Below are calculated mean nearest-neighbour distance and surface energy for 18 films with (010) faces that contain molybdenum. The calculations used PET-OMat-S and ran in UPET.

| crystal | crystal structure | film | mean nearest-neighbour distance (Å) | surface energy (J/m²) |
|---|---|---|---|---|
| Hf2TiMoC4(010) | C2/m | 6.3 Å | 2.0687 | 2.91 |
| WMo2C3(010) | Cm | 4.3 Å | 2.0763 | 3.53 |
| TiCo2MoSi2(010) | Pmc2_1 | 6.9 Å | 2.3622 | 2.64 |
| HfMoP2(010) | Imm2 | 3.4 Å | 2.4523 | 1.87 |
| ZrMoP2(010) | Imm2 | 5.1 Å | 2.4579 | 2.03 |
| TiMo2(010) | Fmmm | 4.6 Å | 2.5418 | 2.34 |
| MnMo(010) | Cmmm | 12.7 Å | 2.5593 | 2.56 |
| TaWMo3(010) | Cm | 8.9 Å | 2.6526 | 2.87 |
| WMo2(010) | Fmmm | 8.9 Å | 2.6636 | 2.92 |
| TiMo(010) | Cmmm | 16.4 Å | 2.6658 | 1.95 |
| WMo(010) | Imma | 8.9 Å | 2.6676 | 3.00 |
| Ta2W2Mo(010) | Cm | 9.0 Å | 2.6819 | 2.82 |
| W2Mo(010) | Fmmm | 6.8 Å | 2.6827 | 3.09 |
| Nb2Mo3(010) | C2/m | 13.5 Å | 2.7000 | 2.58 |
| Nb2WMo3(010) | Cmm2 | 9.0 Å | 2.7069 | 2.62 |
| TiTaNbMo3(010) | Cmm2 | 6.8 Å | 2.7125 | 2.30 |
| NbWMo(010) | Fmm2 | 11.4 Å | 2.7244 | 2.74 |
| Ta2NbWMo2(010) | Cmm2 | 9.2 Å | 2.7292 | 2.51 |

The surface energy ranges from 1.87 J/m² for HfMoP2(010) up to 3.53 J/m² for WMo2C3(010). In this set, the surface energy does not track the mean nearest-neighbour distance. The two seem unrelated. TiMo(010) and WMo(010) have nearly the same mean nearest-neighbour distance, 2.6658 Å and 2.6676 Å. Their surface energy differs clearly, though: 1.95 J/m² against 3.00 J/m². Group the crystals by whether they contain tungsten. The 9 that do have a mean surface energy of 2.90 J/m². The others have 2.35 J/m².